Crystals of space group R-3m and their calculated maximum atomic spin moment and mean nearest-neighbour distance

The table below collects the maximum atomic spin moment and mean nearest-neighbour distance of 12 crystals of space group R-3m, all of which were calculated at the PBE level with VASP.

<table>
<tr><th>crystal</th><th>max. spin moment of an atom (μB)</th><th>mean nearest-neighbour distance (Å)</th></tr>
<tr><td>Ni3Cu</td><td>0.66</td><td>2.49</td></tr>
<tr><td>LiPrTl2</td><td>2.18</td><td>3.24</td></tr>
<tr><td>GdYAs2</td><td>6.78</td><td>2.93</td></tr>
<tr><td>Zn2Co3Ni3C2</td><td>0.10</td><td>2.03</td></tr>
<tr><td>Co3Cu</td><td>1.67</td><td>2.47</td></tr>
<tr><td>Fe3Co3S8</td><td>1.49</td><td>2.16</td></tr>
<tr><td>TiCr3N</td><td>0.87</td><td>2.09</td></tr>
<tr><td>NaNdS2</td><td>2.92</td><td>2.86</td></tr>
<tr><td>Mn2InNi4Sb</td><td>3.61</td><td>2.59</td></tr>
<tr><td>Cr3AlCd2S8</td><td>2.90</td><td>2.44</td></tr>
<tr><td>Ni2H</td><td>0.21</td><td>1.83</td></tr>
<tr><td>PrY</td><td>2.14</td><td>3.58</td></tr>
</table>

In most of these crystals a larger maximum atomic spin moment is matched by a larger mean nearest-neighbour distance, although this holds as a tendency rather than a rule. A counterexample is provided by Mn2InNi4Sb, whose maximum atomic spin moment is larger than that of PrY (3.61 μB against 2.14 μB) while its mean nearest-neighbour distance is smaller (2.59 Å against 3.58 Å). A similar exception appears for Fe3Co3S8 and Ni3Cu. Here Fe3Co3S8 shows the larger maximum atomic spin moment (1.49 μB versus 0.66 μB), and yet the mean nearest-neighbour distance of Fe3Co3S8, 2.16 Å, is smaller than the 2.49 Å obtained for Ni3Cu. Whether all of these crystals can be made is not something calculations of this kind can settle, and some of them exist only on paper.